The longitudinal speed of sound, density and Debye temperature tabulated here were calculated for 17 crystals that contain sulfur. The calculations used MACE-MPA-0 and were run in MACE.

```
crystal             longitudinal speed of sound (km/s)  density (g/cm³)  elastic Debye temperature (K)
Zn2SO (P4/mmm)                                    5.37            5.632                          417.3
Cu4SiGeS6 (P1)                                    5.19            4.154                          339.0
ReMoSbS2 (Pm)                                     4.21            8.251                          303.3
MgZn3Cd2S6 (P31m)                                 4.79            3.900                          284.7
HfVS4 (Pc)                                        3.94            5.501                          279.2
Lu2Y2S5O (C2)                                     4.62            5.195                          268.3
Cd3SeS2 (P-3m1)                                   4.12            6.100                          257.7
Mg3Zn3TeSe3S2 (Pm)                                4.41            3.832                          254.4
Cu3Se2S (Cmcm)                                    4.18            5.514                          249.0
MgZn2Hg2S5 (Imm2)                                 4.10            5.099                          239.0
Mg3HgSe2S2 (P3m1)                                 4.29            3.923                          237.3
PbS (rock salt)                                   3.39            7.288                          205.2
Lu2HgS4 (spinel)                                  3.69            6.434                          204.5
GeSnS4 (I-4)                                      3.16            3.241                          202.3
BeHg2SeS2 (P3m1)                                  3.27            6.580                          170.8
CdBiS2I (C2/m)                                    2.73            5.991                          165.4
TlCdSbS (R3m)                                     3.04            6.016                          148.8
```

At 417.3 K, the Debye temperature of Zn2SO exceeds that of every other entry, and at 148.8 K, the Debye temperature of TlCdSbS is below all the rest. Crystals with a higher Debye temperature tend, on the whole, to have a higher longitudinal speed of sound as well.

HfVS4 and Mg3HgSe2S2 illustrate an exception: the Debye temperature of HfVS4 (279.2 K) is higher than that of Mg3HgSe2S2 (237.3 K), but the longitudinal speed of sound of HfVS4 (3.94 km/s) is lower than that of Mg3HgSe2S2 (4.29 km/s). The 4 crystals that contain zinc have a mean Debye temperature of 298.9 K, against 233.1 K for the rest.